Computed change in volume per atom, distance to the site's neighbours and density of states near the Fermi level for a set of point defects in crystals that contain nitrogen

This table gives calculated change in volume per atom, distance to the site's neighbours and density of states near the Fermi level for 6 point defects in crystals that contain nitrogen. The method is r2SCAN, and the program is VASP.

| crystal | crystal structure | defect | change in volume (%) | mean distance to neighbours (Å) | DOS within 0.4 eV of the Fermi level (states/eV per atom) |
|---|---|---|---|---|---|
| HfNbCN | R3m | 25% O | 1.07 | 2.389 | 0.25 |
| HfTiCN | R3m | 14.3% O | 0.23 | 2.294 | 0.29 |
| TaNb4N5 | Amm2 | 20% C | 1.07 | 2.237 | 0.33 |
| VN | NiAs type | 12.5% S | 6.94 | 2.227 | 0.55 |
| Ti3NbCN3 | R3m | 16.7% O | 0.49 | 2.204 | 0.44 |
| Nb3MoN4 | P-6m2 | 25% C | 1.02 | 2.181 | 0.33 |

There is a tendency for the distance to the site's neighbours to be smaller in crystals whose density of states near the Fermi level is higher. VN with 12.5% S and Nb3MoN4 with 25% C go against the tendency. With 0.55 states/eV per atom against 0.33 states/eV per atom, the density of states near the Fermi level of VN with 12.5% S is higher, while its distance to the site's neighbours, 2.227 Å, is larger than that of Nb3MoN4 with 25% C, 2.181 Å.